# Calculated minimum optical phonon frequency and volume per atom of crystals of three elements

Listed below are 16 crystals of three elements together with their minimum optical phonon frequency and volume per atom. All values were calculated with SevenNet-0 using SevenNet.

| crystal | structure | min. optical phonon at Γ (cm⁻¹) | volume per atom (Å³) |
|---|---|---|---|
| Si3SnO8 | P3 | -47.7 | 18.0 |
| Pb2P2O7 | Fd-3m | -456.4 | 11.6 |
| Ti3Al2Ga | C2/m | 118.2 | 16.0 |
| Sb4Te3Se3 | C2/m | -40.7 | 31.8 |
| Pd4Si3Ge | R3 | 56.5 | 15.0 |
| Nb4As3C | Pmmm | -261.6 | 16.3 |
| YbMg2Bi2 | P-3m1 | 47.8 | 30.8 |
| Sr5Zr3Si8 | C2 | 71.5 | 23.9 |
| Cu2AgF4 | Cmmm | -39.7 | 14.3 |
| AlCuF4 | R-3m | -223.4 | 10.8 |
| Zn3SbAs | Pm-3m | -125.9 | 23.0 |
| Al3In2N5 | Immm | -278.5 | 10.6 |
| Ta2CN | P-6m2 | 87.4 | 11.3 |
| TaNbAl6 | C2/m | 82.2 | 16.0 |
| Ca2IN | R-3m | 76.5 | 23.3 |
| Y4P3F3 | P2/m | -50.5 | 22.2 |

- The highest minimum optical phonon frequency in the table is found for Ti3Al2Ga (118.2 cm⁻¹), the lowest for Pb2P2O7 (-456.4 cm⁻¹).
- In this table, volume per atom and minimum optical phonon frequency do not appear to be related in any clear way.
- For Ti3Al2Ga and Nb4As3C, almost equal values of volume per atom are found, 16.0 Å³ and 16.3 Å³, while the minimum optical phonon frequency differs clearly: 118.2 cm⁻¹ against -261.6 cm⁻¹.

Where a phonon frequency in the table is shown with a minus sign, an imaginary frequency is meant, and the structure is not stable in this form.